### Calculated band gap, density and mean nearest-neighbour distance for crystals with the zinc-blende structure

We start from a table of 10 crystals with the zinc-blende structure. The columns give the band gap, density and mean nearest-neighbour distance, which were obtained from PBEsol+SOC calculations run in VASP 6.6.1. The mean atomic mass is not a result of the calculations. It follows directly from the chemical formula.

```
crystal	mean atomic mass (u)	band gap (eV)	density (g/cm³)	mean nearest-neighbour distance (Å)
SiGe	50	0.411	3.892	2.4076
ZnSe	72	1.103	5.343	2.4423
GaAs	72	0.324	5.299	2.4507
AlAs	51	1.241	3.690	2.4602
TaGe	127	0.000	8.649	2.5099
InP	73	0.543	4.772	2.5446
InAs	95	0.000	5.578	2.6373
GeSn	96	0.000	5.513	2.6551
AlSb	74	0.924	4.207	2.6714
HgTe	164	0.000	7.921	2.8166
```

Of all the crystals listed, HgTe has the largest mean nearest-neighbour distance, 2.8166 Å, while SiGe has the smallest, 2.4076 Å. There is a clear tendency here: where the mean atomic mass is higher, the mean nearest-neighbour distance is usually larger too. Compare TaGe and AlSb. TaGe has the higher mean atomic mass, 127 u against 74 u. But its mean nearest-neighbour distance, 2.5099 Å, is smaller than the 2.6714 Å of AlSb.